The table lists net spin moment per atom and formation energy for 15 crystals that contain titanium, calculated with HSE06 in the unnamed code. Unlike the other columns, the mean atomic mass is fixed by the formula alone.

```
crystal    structure  mean atomic mass (u)  net moment per atom (μB)  formation energy (eV/atom)
Ti3Ag5          Amm2                  85.4                      0.52                        0.11
TiAlAg2       P4/mmm                  72.6                      0.33                       -0.04
La2TiInO6        R-3                  53.7                      0.10                       -2.97
TiAlCu2       P4/mmm                  50.5                      0.26                       -0.21
Ti2Al5Ag        Amm2                  42.3                      0.16                       -0.31
Sr2TiRuO6      Fm-3m                  42.0                      0.20                       -2.57
TiAl10W         P312                  41.8                      0.11                       -0.20
Ti3WO8          Immm                  38.0                      0.17                       -2.82
KBaTi2O6       Fm-3m                  36.8                      0.10                       -2.71
ZrTiV2O8          P1                  30.7                      0.17                       -2.95
TiAl5            R32                  30.5                      0.17                       -0.22
TiCrSiC3        P3m1                  27.3                      0.33                        0.12
TiVO4           Pnc2                  27.1                      0.17                       -2.86
TiVO4         Pmn2_1                  27.1                      0.17                       -2.85
Ti3VO8          Immm                  26.9                      0.08                       -3.03
```

A higher formation energy generally goes with a larger net spin moment per atom here, though not in every case. The tendency fails for TiAl10W compared with Sr2TiRuO6. Its formation energy is higher (-0.20 eV/atom against -2.57 eV/atom), but its net spin moment per atom is smaller (0.11 μB against 0.20 μB).